This table holds calculated maximum atomic spin moment, formation energy and volume per atom for 15 crystals of space group P-62m. The calculations used PBE+U as implemented in VASP 6.6.1.

```
crystal       max. spin moment of an atom (μB)  formation energy (eV/atom)  volume per atom (Å³)
Gd3Ni2CuPb12                              7.02                       -0.04                  27.3
Gd2Zn6Ge3                                 6.93                       -0.37                  18.6
Gd2Zn6Si3                                 6.93                       -0.37                  17.8
Eu2Zn6Ge3                                 6.73                       -0.34                  20.1
EuCo2NiSn2                                6.71                       -0.17                  18.2
Eu3Rh9Ge2Pb3                              6.68                       -0.36                  18.9
Ba4Fe3F14                                 3.77                       -3.51                  16.3
Sr3Mn3B2O12                               3.19                       -2.52                  11.9
K3Nb3Co2O12                               2.85                       -2.38                  15.8
Ca4Co3F14                                 2.78                       -3.34                  12.4
Sr4Co3F14                                 2.77                       -3.38                  14.2
Ba4Co3F14                                 2.77                       -3.38                  16.0
Sr3Cr3B2O12                               2.36                       -2.64                  12.1
Ca4Ni3F14                                 1.83                       -3.36                  12.4
Ba3V3C2O12                                1.68                       -2.60                  13.6
```

Range of the maximum atomic spin moment: from 1.68 μB for Ba3V3C2O12 to 7.02 μB for Gd3Ni2CuPb12. In most cases, the volume per atom is larger where the maximum atomic spin moment is larger. Sr3Mn3B2O12 runs against this: its maximum atomic spin moment is larger than that of Ba3V3C2O12 (3.19 μB against 1.68 μB), yet its volume per atom is smaller (11.9 Å³ against 13.6 Å³). The mean maximum atomic spin moment is 6.96 μB among the 3 crystals that contain gadolinium and 3.68 μB among the others. Although Gd3Ni2CuPb12 and Gd2Zn6Si3 are close in maximum atomic spin moment (7.02 μB and 6.93 μB), the volume per atom of Gd3Ni2CuPb12 is 27.3 Å³ and that of Gd2Zn6Si3 is 17.8 Å³.